## Sheets that contain sulfur: mean nearest-neighbour distance and energy above the bulk

For 6 sheets that contain sulfur I computed the mean nearest-neighbour distance and energy above the bulk with MACE-MPA-0+D3(BJ) in MACE 0.3.16, and the results are collected in the table below.

| crystal | form | mean nearest-neighbour distance (Å) | energy above the bulk (J/m²) |
|---|---|---|---|
| Cu2WSe2S2 | single layer | 2.3061 | 0.5 |
| CeSO | single layer | 2.4625 | 0.3 |
| Ga2SeS | 3 layers | 2.4079 | 0.3 |
| Bi2Te2S | 3 layers | 3.0134 | 0.4 |
| Mo3Te2Se3S | single layer | 2.5346 | 0.5 |
| GaS | 4 layers | 2.3423 | 0.3 |

There is no obvious connection between the energy above the bulk and the mean nearest-neighbour distance across these crystals. The mean nearest-neighbour distance is largest for Bi2Te2S, at 3.0134 Å, and smallest for Cu2WSe2S2, at 2.3061 Å.